# Calculated density, mean nearest-neighbour distance and formation energy for crystals that contain silicon

For 14 crystals that contain silicon, we calculated the density, mean nearest-neighbour distance and formation energy with r2SCAN, using VASP 6.6.1. The results are given below.

```
crystal             density (g/cm³)  mean nearest-neighbour distance (Å)  formation energy (eV/atom)
HfSi2GeS8 (P3m1)                1.9                                 2.14                       −0.36
TiVSi2 (Cmmm)                   4.7                                 2.51                       −0.41
Si2Sn (P6/mmm)                  4.8                                 2.63                        0.59
SiGeO4 (Pnc2)                   5.4                                 1.78                       −2.32
Ti2WSiO8 (Pm)                   6.0                                 1.86                       −2.86
CdSiO3 (R32)                    6.1                                 1.89                       −2.03
V2Mo2Si5Ge3 (Amm2)              6.6                                 2.58                       −0.27
Ta3Si5C8 (P-4)                  6.9                                 1.93                        0.02
Zr2HfMoSi4 (Pm)                 7.2                                 2.55                       −0.71
LiHg2Si2 (P4/mbm)               7.9                                 2.57                        0.27
Pd4Si3Ge (P2_1)                 8.0                                 2.45                       −0.48
Ta2MoSi6 (C222)                 8.2                                 2.55                       −0.42
TiWSiGe (Pmm2)                  9.1                                 2.61                       −0.17
NiIrSi (P-62m)                 12.7                                 2.31                       −0.53
```

Where the mean nearest-neighbour distance is larger, the formation energy is usually higher too. Zr2HfMoSi4 departs from this trend. Its mean nearest-neighbour distance is larger than that of Ta3Si5C8 (2.55 Å against 1.93 Å), yet its formation energy is lower (−0.71 eV/atom against 0.02 eV/atom). The formation energy is highest for Si2Sn (0.59 eV/atom) and lowest for Ti2WSiO8 (−2.86 eV/atom).